Films that contain palladium: density of states near the Fermi level and work function

In this section I turn to 6 films that contain palladium. Their density of states near the Fermi level and work function, as listed below, come from calculations with PBEsol that I carried out in Quantum ESPRESSO 7.5.

| crystal | crystal structure | film | DOS within 0.2 eV of the Fermi level (states/eV per atom) | work function (eV) |
|---|---|---|---|---|
| CoPd(11-20) | WC type | 4.0 Å | 1.4 | 4.8 |
| NiPdSi2(010) | Pmmn | 9.9 Å | 0.4 | 4.8 |
| AuPd(11-20) | WC type | 4.2 Å | 1.2 | 5.2 |
| Ni5Pd(100) | – | 8 Å, Ni at the surface | 1.7 | 4.7 |
| ZnPdRuPb(110) | P4mm | 6.8 Å | 0.7 | 4.5 |
| PdRh(10-11) | R-3m | 9.3 Å | 1.8 | 5.1 |

Between density of states near the Fermi level and work function the table shows no evident connection.